### Computed band gaps of crystals of space group I-42d

For 6 crystals of space group I-42d, the band gaps given below were computed with VASP 6.6.1 at the PW91 level. Structural relaxation preceded the present calculations and was carried out with PBE. Values of the mean atomic mass follow from the formula of each crystal and are not calculation results.

| crystal | mean atomic mass (u) | band gap (eV) |
|---|---|---|
| AlCuS2 | 38.7 | 1.7 |
| LiInSe2 | 69.9 | 1.6 |
| KInSe2 | 78.0 | 1.4 |
| GaAgSe2 | 83.9 | 0.2 |
| InCuSe2 | 84.1 | 0.0 |
| InAgSe2 | 95.2 | 0.0 |

The data indicate an inverse tendency: where the mean atomic mass is higher, the band gap is mostly smaller.